## Minimum direct gaps for a set of crystals of space group R-3m that contain nitrogen

We report the minimum direct gaps of 14 crystals of space group R-3m that contain nitrogen. The values were obtained from WC calculations in FLEUR MaX-R8.1. Structural relaxation was carried out earlier with a separate method, PBEsol. The mean atomic mass follows from the formula alone and does not come from the calculations.

```
crystal    minimum direct gap (eV)  mean atomic mass (u)
Si5GeN8                        2.4                 23.22
YScGa2N4                       1.8                 41.17
HfSi5N8                        1.8                 30.78
Sc3InN4                        1.6                 38.21
YSc2Ga2N5                      1.5                 38.83
YSc2InN4                       1.5                 43.71
Y2ScInN4                       1.4                 49.20
Y2ScGaN4                       1.4                 43.56
YSc2Al2N5                      1.3                 30.28
Ge5SnN8                        1.3                 42.42
Ba2NCl                         0.9                 81.03
Ga3In2N5                       0.8                 50.88
GaInN2                         0.6                 53.14
Ge3Sn3N8                       0.5                 49.01
```

A larger minimum direct gap generally goes with a lower mean atomic mass, although not in every case. YScGa2N4 and YSc2Al2N5 run against this tendency. YScGa2N4 has the larger minimum direct gap of the two (1.8 eV against 1.3 eV), yet its mean atomic mass is higher (41.17 u against 30.28 u). The minimum direct gap is largest for Si5GeN8 and smallest for Ge3Sn3N8.